### Calculated band gap and layer spacing for sheets that contain sulfur

We calculate the band gap and layer spacing of 11 sheets that contain sulfur with r2SCAN+rVV10, running the unnamed code, and collect the results in this table.

| crystal | form | band gap (eV) | layer spacing (Å) |
|---|---|---|---|
| ScGe2SbS5 | 2 layers | 0.00 | 15.436 |
| Sn3Se3S | 2 layers | 0.31 | 8.813 |
| TiSnS4 | 2 layers | 0.27 | 5.853 |
| Nb2S5 | 2 layers | 1.01 | 5.947 |
| SnSeS | 4 layers | 0.67 | 6.106 |
| Th2SeS5 | 2 layers | 1.85 | 9.294 |
| HfS2 | 2 layers | 1.56 | 5.900 |
| TaWS4 | 3 layers | 0.00 | 6.105 |
| W4S3O5 | 2 layers | 0.98 | 5.992 |
| AgBP2S6 | 2 layers | 1.43 | 6.408 |
| ScNb2InSe4S4 | 2 layers | 0.00 | 5.988 |

Nearly equal layer spacings (5.900 Å for HfS2, 5.988 Å for ScNb2InSe4S4) go with clearly different band gaps (1.56 eV and 0.00 eV). Knowing the layer spacing of a crystal here tells little about its band gap.